## Calculated minimum direct gap, effective electron mass and effective hole mass of crystals that contain aluminium

Here are 6 crystals that contain aluminium with their minimum direct gap, effective electron mass and effective hole mass. Every value was computed with PBE+D3(BJ), and the runs were done in VASP 6.6.1. All calculations start from structures relaxed earlier with PBE.

<table>
<tr><th>crystal</th><th>minimum direct gap (eV)</th><th>electron mass (mₑ)</th><th>hole mass (mₑ)</th></tr>
<tr><td>AlBiO3 (R-3c)</td><td>2.695</td><td>0.47</td><td>1.03</td></tr>
<tr><td>Al2InP3 (P3m1)</td><td>1.754</td><td>0.36</td><td>0.30</td></tr>
<tr><td>AlGaO3 (R-3c)</td><td>2.837</td><td>0.30</td><td>0.77</td></tr>
<tr><td>AlInO3 (R-3c)</td><td>2.037</td><td>0.26</td><td>1.76</td></tr>
<tr><td>Al3SbAs2 (Pm)</td><td>0.895</td><td>0.12</td><td>0.21</td></tr>
<tr><td>Al2Ga2InAs5 (Cm)</td><td>0.483</td><td>0.04</td><td>0.10</td></tr>
</table>

There is a general tendency for a larger effective hole mass to come with a larger minimum direct gap, with some exceptions. An exception to this trend shows up with AlGaO3 and AlInO3. Although AlGaO3 has the larger minimum direct gap of the two (2.837 eV against 2.037 eV), its effective hole mass is smaller, at 0.77 mₑ against 1.76 mₑ.